Minimum direct gaps of crystals that contain hafnium

For 12 crystals that contain hafnium, the minimum direct gaps were calculated with LDA+U using SIESTA 5.4.2, and the results are collected in the table. The calculations started from crystal structures that had been relaxed with PBE. The column for mean atomic mass was filled in from the formulas, not from the calculations.

| crystal | mean atomic mass (u) | minimum direct gap (eV) |
|---|---|---|
| HfTiSi2N4O2 (P1) | 37 | 2.545 |
| HfSi2GeN4O2 (P1) | 40 | 3.681 |
| HfTi2GeO8 (P2/m) | 40 | 1.764 |
| HfSiO4 (F-43m) | 45 | 5.074 |
| Zr2HfGeO8 (P2/m) | 47 | 1.930 |
| HfTiO4 (P2_1/m) | 48 | 3.647 |
| Sr2HfTiO6 (Amm2) | 50 | 3.340 |
| Sr2HfTiO6 (I4/m) | 50 | 2.821 |
| Sr2HfSnO6 (I4/m) | 57 | 3.687 |
| Hf3TiO8 (C222) | 59 | 3.166 |
| Ba2HfTiO6 (P4/mmm) | 60 | 2.292 |
| HfO2 (Pca2_1) | 70 | 4.359 |

The mean atomic mass did not follow the minimum direct gap in any clear way across these crystals. Averaged over the 3 crystals that contain germanium, the minimum direct gap was 2.458 eV. For the other crystals, the mean was 3.437 eV.